This entry collects formation energy, net spin moment per atom and volume per atom of 6 crystals of four elements, each obtained with PBE+U in VASP.

| crystal | structure | formation energy (eV/atom) | net moment per atom (μB) | volume per atom (Å³) |
|---|---|---|---|---|
| Mn2CrIn3O9 | Cmcm | −2.01 | 0.7 | 12.32 |
| LiNiBO3 | Cc | −2.22 | 0.3 | 9.60 |
| V2MnSnO6 | P2_1/m | −2.24 | 0.1 | 11.06 |
| GdWClO4 | C2/m | −2.74 | 1.0 | 18.73 |
| K2NaFeF6 | Fm-3m | −2.97 | 0.5 | 15.14 |
| Ba3Mn3B2O12 | P-62m | −2.52 | 0.5 | 12.61 |

The net spin moments per atom span 0.1 μB (V2MnSnO6) to 1.0 μB (GdWClO4). A larger net spin moment per atom generally goes with a larger volume per atom across these crystals. Compare Mn2CrIn3O9 with K2NaFeF6: the net spin moment per atom is 0.7 μB against 0.5 μB, while the volume per atom is 12.32 Å³ against 15.14 Å³, so the volume per atom of Mn2CrIn3O9 is smaller despite its larger net spin moment per atom.